Maximum atomic spin moment, mean nearest-neighbour distance and shear modulus of crystals that contain oxygen

For 9 crystals that contain oxygen I computed the maximum atomic spin moment, mean nearest-neighbour distance and shear modulus using r2SCAN+rVV10 as implemented in VASP 6.6.1. The values are collected below. The mean atomic mass is determined by the formula and is not a computed result.

```
crystal,structure,max. spin moment of an atom (μB),mean nearest-neighbour distance (Å),shear modulus (GPa),mean atomic mass (u)
SrMnO3,cubic perovskite,2.68,2.052,128.82,38.1
SrCrO3,cubic perovskite,1.94,2.064,111.93,37.5
NiAs2O6,P-31m,1.73,1.860,101.76,33.8
NiO,rock salt,1.69,2.088,101.07,37.3
Ba2NiMoO6,Fm-3m,1.68,2.124,80.14,52.5
NiSb2O6,P-31m,1.73,2.006,76.47,44.2
NiH2O2,P-3m1,1.69,1.187,47.66,18.5
MnH2O2,P-3m1,4.57,1.213,36.93,17.8
NiH2O2,P3m1,1.66,1.165,10.61,18.5
```

As a rule, a larger mean nearest-neighbour distance goes with a higher shear modulus in this table. An exception I find is Ba2NiMoO6, whose mean nearest-neighbour distance (2.124 Å) is larger than that of SrMnO3 (2.052 Å) while its shear modulus (80.14 GPa) is lower than that of SrMnO3 (128.82 GPa). The shear modulus ranges from 10.61 GPa for NiH2O2 (P3m1) to 128.82 GPa for SrMnO3. Mean shear modulus: 31.73 GPa over the 3 crystals that contain hydrogen, 100.03 GPa over the rest.